Calculations with PW91 in SIESTA provided the mean nearest-neighbour distance and formation energy of the 12 crystals that contain strontium in the table.

| crystal | structure | mean nearest-neighbour distance (Å) | formation energy (eV/atom) |
|---|---|---|---|
| BaSrZr2O6 | Fm-3m | 2.27 | −3.5229 |
| BaSrHf2O6 | Imm2 | 2.21 | −3.5011 |
| Sr2ZrTiO6 | P4/mbm | 2.14 | −3.4035 |
| BaSrTi2O6 | P4/mmm | 2.15 | −3.3259 |
| Sr2ZrSnO6 | P4/mmm | 2.24 | −2.8030 |
| SrLaNiO4 | Cmcm | 2.10 | −2.5076 |
| Ba2SrSn3O9 | P4/mmm | 2.26 | −2.2183 |
| Sr2TiNbS6 | P4/mmm | 2.59 | −1.6087 |
| Sr2TiMoS6 | I4/m | 2.54 | −1.4833 |
| Sr2TiIrS6 | I4/m | 2.52 | −1.3253 |
| Sr3InN3 | P6_3/m | 2.36 | −0.7558 |
| SrAl2 | cubic Laves | 3.10 | −0.3447 |

A larger mean nearest-neighbour distance is mostly accompanied by a higher formation energy in this table. Compared with SrLaNiO4, BaSrZr2O6 has a larger mean nearest-neighbour distance (2.27 Å against 2.10 Å) and nevertheless a lower formation energy (−3.5229 eV/atom against −2.5076 eV/atom). Likewise, the mean nearest-neighbour distance of Sr2TiNbS6 (2.59 Å) is larger than that of Sr3InN3 (2.36 Å), while the formation energy of Sr2TiNbS6 (−1.6087 eV/atom) is lower than that of Sr3InN3 (−0.7558 eV/atom). Among the listed crystals, the formation energy is highest for SrAl2 (−0.3447 eV/atom) and lowest for BaSrZr2O6 (−3.5229 eV/atom).